**Calculated lattice parameter a, density and band gap for crystals of space group Pmc2_1**

The following table gives the lattice parameter a, density and band gap for 6 crystals of space group Pmc2_1. The values are results of LDA calculations run in Quantum ESPRESSO.

```
crystal  a (Å)  density (g/cm³)  band gap (eV)
Ni2SiGe   3.39            7.458           0.00
Pt2SiGe   3.62           13.396           0.00
HfTiSi2   3.66            7.672           0.00
GaAlP2    3.82            3.322           1.26
GaAlAs2   3.97            4.604           0.98
MgZnSe2   4.03            4.399           1.82
```

Among the entries, MgZnSe2 has the largest lattice parameter a, at 4.03 Å, and Ni2SiGe has the smallest lattice parameter a, at 3.39 Å. Crystals with a larger lattice parameter a tend to have a larger band gap as well, although the relation is not strict. A counterexample is provided by GaAlAs2 and GaAlP2. The former has the larger lattice parameter a, 3.97 Å as opposed to 3.82 Å, but the smaller band gap, 0.98 eV as opposed to 1.26 eV. A comparison of group means shows that the 3 crystals that contain silicon average 3.56 Å in lattice parameter a, and the others 3.94 Å.

As is usual for LDA, the calculated band gaps are expected to be smaller than measured ones.